The table holds calculated mean nearest-neighbour distance, elastic constant C13 and density of 15 crystals of three elements. Method: PET-OMat-S. Program: UPET 0.3.1.

```
crystal,mean nearest-neighbour distance (Å),C13 (GPa),density (g/cm³)
Ba2SbI (P3m1),3.48,12.9,4.065
ScAuTe2 (P-3m1),2.97,50.2,7.902
InAu3Pd (P3m1),2.73,85.2,13.268
ZnPbS2 (R-3m),2.70,46.6,6.525
Al4CuAu (I422),2.64,75.3,6.242
NiAuSn2 (R3),2.64,70.9,10.038
Mn3Fe3Pt2 (P-4m2),2.63,80.5,11.587
FeNi2Ir3 (P3m1),2.53,172.7,16.121
Ni9PtRu2 (P4/mmm),2.53,167.8,10.876
Ti2PtSi2 (P4/mbm),2.47,110.4,7.735
LiAgCl2 (P3m1),2.44,22.5,3.173
VFeAs2 (P-3m1),2.44,122.9,7.134
NbGe2B (P3m1),2.30,38.0,5.924
LaScO3 (P-6m2),2.23,44.1,4.084
Si2GeC3 (P6_3mc),1.90,49.1,4.135
```

- FeNi2Ir3 has the highest elastic constant C13 in the table, 172.7 GPa. The lowest elastic constant C13 belongs to Ba2SbI, with 12.9 GPa.
- Where the elastic constant C13 is higher, the density is mostly higher too.
- VFeAs2 does not follow this. Its elastic constant C13 is higher than that of NiAuSn2, 122.9 GPa against 70.9 GPa. Yet its density is lower: 7.134 g/cm³ against 10.038 g/cm³.